Effective electron masses for a set of crystals of space group P3m1 that contain nitrogen

Calculations with GLLB-SC in GPAW 26.7.0 were carried out for 10 crystals of space group P3m1 that contain nitrogen, and the resulting effective electron masses are collected in the table. All structures were relaxed with PBEsol before these calculations were carried out. The mean atomic mass in the table is not a result of the calculations but follows directly from the formula.

| crystal | electron mass (mₑ) | mean atomic mass (u) |
|---|---|---|
| ScAl2N3 | 1.113 | 23 |
| ScAlN2 | 0.333 | 25 |
| ZnSiN2 | 0.269 | 30 |
| GaAlN2 | 0.265 | 31 |
| ScGaN2 | 0.236 | 36 |
| ScInN2 | 0.235 | 47 |
| InAlN2 | 0.188 | 42 |
| YGaN2 | 0.181 | 47 |
| AlGaIn2N4 | 0.137 | 48 |
| GaInN2 | 0.099 | 53 |

A larger effective electron mass mostly goes together with a lower mean atomic mass in this table. An exception is found for ScInN2 and InAlN2: ScInN2 has the larger effective electron mass of the two (0.235 mₑ against 0.188 mₑ), yet its mean atomic mass is higher (47 u against 42 u). The largest effective electron mass in the table is found for ScAl2N3 (1.113 mₑ), and the smallest effective electron mass for GaInN2 (0.099 mₑ).